## Computed density and volume per atom for crystals of space group Cmcm

Using LAMMPS with EAM, the density and volume per atom were calculated for 19 crystals of space group Cmcm, and the results are collected below.

| crystal | density (g/cm³) | volume per atom (Å³) |
|---|---|---|
| NiCu2 | 8.8 | 11.7 |
| Pd2Pt | 15.4 | 14.7 |
| TaMo2 | 12.6 | 16.3 |
| Fe2CoCu | 8.3 | 11.7 |
| Fe2CoPd | 9.4 | 12.2 |
| MgAl2 | 2.3 | 18.5 |
| FeCo2 | 8.6 | 11.2 |
| WMo2 | 13.2 | 15.8 |
| Ni | 8.5 | 11.4 |
| Pd | 11.6 | 15.2 |
| Mg | 1.7 | 23.1 |
| AuPd2 | 14.7 | 15.5 |
| Al2Cu | 4.8 | 13.6 |
| Ti2Pd3 | 8.5 | 16.3 |
| Ag | 9.8 | 18.2 |
| Au2Pd | 17.1 | 16.2 |
| MgAg2 | 7.1 | 18.7 |
| Cu | 8.5 | 12.4 |
| FeNi6Pt | 11.3 | 11.1 |

In terms of volume per atom, Mg (23.1 Å³) and FeNi6Pt (11.1 Å³) mark the two ends of the range. Comparing volume per atom with density across the table reveals no clear trend. Mean atomic mass divided by volume per atom gives the density. When these are in u and Å³, respectively, the value in g/cm³ follows on multiplying by 1.6605. Averaged over the 3 crystals that contain magnesium, the volume per atom is 20.1 Å³. For the remaining crystals the mean is 14.0 Å³.